This page gives calculated defect formation energy and density of states near the Fermi level for 6 tantalum vacancies. The calculations were done in GPAW at the PBEsol level.

```
crystal,crystal structure,defect,defect formation energy (eV),DOS within 0.4 eV of the Fermi level (states/eV per atom)
TaN,P-62m,"Ta vacancy (6-fold site), cell of 35 atoms",4.11,0.20
TaNbN2,P-6,"Ta vacancy (3-fold site), cell of 35 atoms",4.96,0.22
TaNb2N3,Amm2,"Ta vacancy, cell of 29 atoms",3.66,0.24
Ta2AsP,Imm2,"Ta vacancy (next to 4 As and 2 P), cell of 35 atoms",3.74,0.36
TaMo3,R-3m,"Ta vacancy, cell of 31 atoms",4.07,0.67
Ta2V,I4/mmm,"Ta vacancy, cell of 26 atoms",3.28,1.38
```

There is a rough trend that the density of states near the Fermi level is lower where the defect formation energy is higher. The Ta vacancy in TaMo3 and the Ta vacancy in TaNb2N3 go the other way. Although the defect formation energy of the Ta vacancy in TaMo3 (4.07 eV) is higher than that of the Ta vacancy in TaNb2N3 (3.66 eV), the density of states near the Fermi level of the Ta vacancy in TaMo3 (0.67 states/eV per atom) is higher than that of the Ta vacancy in TaNb2N3 (0.24 states/eV per atom). Averaged over the 3 crystals that contain nitrogen, the defect formation energy is 4.24 eV. For the rest it is 3.70 eV. The defect formation energy ranges from 3.28 eV for the Ta vacancy in Ta2V up to 4.96 eV for the Ta vacancy in TaNbN2. The defect energies refer to neutral defects, with atoms taken from or given to the pure elements.